For 7 crystals that contain tellurium, the table gives the densities of states near the Fermi level as calculated with r2SCAN+SOC in VASP 6.6.1. The crystal structures used here are relaxed beforehand with PBEsol. Unlike the other values, the mean atomic mass follows directly from the formula.

<table>
<tr><th>crystal</th><th>structure</th><th>mean atomic mass (u)</th><th>DOS within 0.2 eV of the Fermi level (states/eV per atom)</th></tr>
<tr><td>LuTe</td><td>zinc blende</td><td>151.3</td><td>0.5</td></tr>
<tr><td>Zr2Te3</td><td>R-3</td><td>113.0</td><td>0.4</td></tr>
<tr><td>LuTe</td><td>NiAs type</td><td>151.3</td><td>0.8</td></tr>
<tr><td>PtTeSe</td><td>P3m1</td><td>133.9</td><td>0.3</td></tr>
<tr><td>LuTe</td><td>rock salt</td><td>151.3</td><td>0.5</td></tr>
<tr><td>Pr2TeO2</td><td>P-3m1</td><td>88.3</td><td>1.2</td></tr>
<tr><td>LuTe</td><td>WC type</td><td>151.3</td><td>1.0</td></tr>
</table>

In this table, density of states near the Fermi level and mean atomic mass show no clear relation. Pr2TeO2 shows the highest density of states near the Fermi level in the table, at 1.2 states/eV per atom, while PtTeSe has the lowest, at 0.3 states/eV per atom.